Let us work through a set of 6 films that contain bismuth. Their mean nearest-neighbour distance, density of states near the Fermi level and net spin moment per atom were calculated with VASP at the PBE level and are listed below.

```
crystal          crystal structure                     film  mean nearest-neighbour distance (Å)  DOS within 0.2 eV of the Fermi level (states/eV per atom)  net moment per atom (μB)
Ce2BiO2(101)                I4/mmm                    7.7 Å                                2.459                                                        2.1                       0.2
VAlBi(0001)                 P3_112                    4.8 Å                                2.562                                                        0.8                       0.1
CaMnBi2(100)                P4/nmm                    6.8 Å                                2.983                                                        0.6                       0.6
MnBi(10-10)                      –  11 Å, Bi at the surface                                2.819                                                        0.5                       1.8
Mn2BiSb(11-20)               P-6m2                    6.3 Å                                2.761                                                        0.5                       1.8
Mn3Bi2As(10-10)                  –  11 Å, As at the surface                                2.743                                                        0.5                       1.8
```

Now compare density of states near the Fermi level with net spin moment per atom. On the whole, the crystals with a higher density of states near the Fermi level are the ones whose net spin moment per atom is smaller. Compare Ce2BiO2(101) and VAlBi(0001). Ce2BiO2(101) has the higher density of states near the Fermi level, 2.1 states/eV per atom against 0.8 states/eV per atom. But its net spin moment per atom, 0.2 μB, is larger than the 0.1 μB of VAlBi(0001).